The table below lists maximum atomic spin moment and maximum gap near the Fermi level for 9 point defects in crystals that contain silicon, calculated with PBEsol in the unnamed plane-wave code.

| crystal | crystal structure | defect | max. spin moment of an atom (μB) | max. gap near the Fermi level (eV) |
|---|---|---|---|---|
| Ti2SiGeO8 | Immm | Er-doped, cell of 36 atoms | 3.081 | 0.896 |
| Si3Ge3N8 | P-6 | Ge vacancy, cell of 41 atoms | 0.668 | 2.470 |
| SiC | P6_3mc | Co interstitial, cell of 73 atoms | 0.557 | 0.835 |
| MgSiO3 | Cmcm | 8.33% Bi | 0.168 | 2.627 |
| ZrSiO4 | I4_1/amd | Bi-doped, cell of 48 atoms | 0.165 | 2.527 |
| Cu2SiS3 | Cmc2_1 | Cd-doped, cell of 36 atoms | 0.158 | 0.562 |
| Ge2SiN4 | Pm | 12.5% O | 0.153 | 1.599 |
| Si3GeO8 | Immm | Bi-doped, cell of 48 atoms | 0.134 | 1.853 |
| MgCdSiSnO6 | R3 | Mg vacancy, cell of 69 atoms | 0.093 | 2.374 |

Among these crystals the maximum atomic spin moment is largest for Er-doped Ti2SiGeO8 (3.081 μB) and smallest for the Mg vacancy in MgCdSiSnO6 (0.093 μB). No clear connection between the maximum atomic spin moment and the maximum gap near the Fermi level is apparent in these data.